For 6 crystals that contain aluminium, the effective hole mass, maximum zone-centre phonon frequency without LO shift, Poisson's ratio and birefringence were calculated with PBEsol using VASP 6.6.1, and the results are collected in the table below.

```
crystal,structure,hole mass (mₑ),"max. phonon at Γ, no LO shift (cm⁻¹)",Poisson's ratio,"birefringence, extraordinary less ordinary index"
AlGa2BN4,P-42m,0.607,751.8,0.24,0.030
Al4AsP3,P-43m,0.317,423.2,0.27,0.000
Zn2AlPN4,I-4,1.143,880.5,0.27,-0.039
AlInO3,P6_3/mmc,1.440,760.1,0.30,-0.052
YScAl2O6,P-3m1,1.138,814.0,0.29,-0.059
Mg2AlCuS4,I-42m,1.133,420.5,0.35,-0.081
```

On the whole, the Poisson's ratio is lower where the birefringence is higher. Compare AlInO3 with YScAl2O6: AlInO3 has the higher birefringence (-0.052 against -0.059) but the higher Poisson's ratio (0.30 against 0.29). The highest Poisson's ratio here is that of Mg2AlCuS4, 0.35, and the lowest is found for AlGa2BN4, 0.24.